You'll find 8 films that contain zirconium listed below together with their surface energy and mean nearest-neighbour distance, each calculated with SevenNet-0+D3(BJ) using SevenNet.

```
crystal         crystal structure    film  surface energy (J/m²)  mean nearest-neighbour distance (Å)
ZrSO(100)                  P4/nmm   3.6 Å                   0.72                               2.2794
ZrNF(110)            half-Heusler   9.1 Å                   1.09                               2.1480
Sr2ZrTiO6(100)               I4/m   5.6 Å                   1.10                               2.0174
ZrTiO4(110)                  C2/m  10.9 Å                   0.82                               1.9194
ZrGeO4(010)                  Cmmm  16.9 Å                   1.31                               1.9448
MgZr2O5(001)                 Cmcm  15.6 Å                   1.67                               2.0073
ZrO2(001)                I4_1/amd  10.8 Å                   1.32                               2.0922
ZrHfO4(010)                P2_1/c   7.3 Å                   1.50                               2.0211
```

Comparing mean nearest-neighbour distance with surface energy across these crystals, I find no recognisable pattern. MgZr2O5(001) has the highest surface energy in the table, at 1.67 J/m², and ZrSO(100) the lowest, at 0.72 J/m².